The table below gives the work function and mean nearest-neighbour distance of 13 films that contain titanium, as calculated with PBEsol in Quantum ESPRESSO 7.5.

| crystal | crystal structure | film | work function (eV) | mean nearest-neighbour distance (Å) |
|---|---|---|---|---|
| TiTaRu2(100) | Pmma | 8.8 Å | 4.7 | 2.5913 |
| Ti2Ga(10-10) | P6_3/mmc | 11.6 Å | 3.9 | 2.5905 |
| TiS(10-10) | NiAs type | 5.6 Å | 3.9 | 2.3874 |
| TiNiSi2(100) | Pmn2_1 | 7.6 Å | 4.3 | 2.3769 |
| TiNi2Si3(001) | – | 8 Å, Ti at the surface | 4.4 | 2.3220 |
| TiTaC2(110) | P4/mmm | 6.6 Å | 3.7 | 2.1309 |
| Hf2TiMoC4(010) | C2/m | 4.7 Å | 3.9 | 2.1258 |
| ZrHf2Ti2N5(110) | I4/mmm | 8.8 Å | 2.3 | 2.1030 |
| TiO(11-20) | WC type | 5.6 Å | 3.8 | 2.0257 |
| Ti5C2N3(100) | C2/m | 6.7 Å | 3.3 | 2.0012 |
| Li2TiInO4(001) | – | 8 Å, In at the surface | 3.6 | 1.9767 |
| Ti2O3(0001) | R-3c | 9.3 Å | 3.2 | 1.9265 |
| TiNbO4(100) | I-4m2 | 7.8 Å | 3.8 | 1.8772 |

The largest work function in the table is found for TiTaRu2(100) (4.7 eV), and the smallest for ZrHf2Ti2N5(110) (2.3 eV). A tendency can be seen for the mean nearest-neighbour distance to be larger where the work function is larger. Against this tendency, TiNbO4(100) has a larger work function than ZrHf2Ti2N5(110) (3.8 eV against 2.3 eV) and still a smaller mean nearest-neighbour distance (1.8772 Å against 2.1030 Å).